Minimum optical phonon frequency, formation energy and volume per atom in crystals that contain magnesium, calculated values

Below are 9 crystals that contain magnesium. The columns give their minimum optical phonon frequency, formation energy and volume per atom. These values come from PET-MAD-S 1.6 calculations in UPET. The mean atomic mass is not a calculated result. It follows from the formula.

| crystal | structure | min. optical phonon at Γ (cm⁻¹) | mean atomic mass (u) | formation energy (eV/atom) | volume per atom (Å³) |
|---|---|---|---|---|---|
| MgScTe2I | I-4m2 | −78.8 | 90.27 | −1.0900 | 35.00 |
| MgCdTe2 | P3m1 | 36.8 | 97.98 | −0.8353 | 34.48 |
| Mg2Pb2TeSe3 | P3m1 | −25.5 | 103.44 | −0.8591 | 34.07 |
| MgPbSe2 | R3m | 20.0 | 97.36 | −0.9252 | 32.17 |
| MgZnTe2 | P-4m2 | 59.3 | 86.22 | −0.8261 | 30.99 |
| CaMg2Bi2 | P-3m1 | 57.5 | 101.33 | −0.7051 | 30.43 |
| Mg5Cd3S8 | P222 | 56.8 | 44.70 | −1.3601 | 23.63 |
| MgAgSb | half-Heusler | 131.9 | 84.64 | −0.2621 | 22.99 |
| Mg2MoN2Cl | P-6m2 | −52.8 | 34.67 | −0.8838 | 12.86 |

Crystals with a higher minimum optical phonon frequency mostly have a higher formation energy as well. This is a tendency, not a strict rule. An exception: Mg5Cd3S8 has a minimum optical phonon frequency of 56.8 cm⁻¹, above the −25.5 cm⁻¹ of Mg2Pb2TeSe3. Its formation energy, −1.3601 eV/atom, is lower than the −0.8591 eV/atom of Mg2Pb2TeSe3. Of all crystals here, MgAgSb has the highest minimum optical phonon frequency. Its value is 131.9 cm⁻¹. The lowest minimum optical phonon frequency is that of MgScTe2I, at −78.8 cm⁻¹.

The table lists imaginary phonon frequencies as negative numbers. Any imaginary frequency means the structure is unstable as given.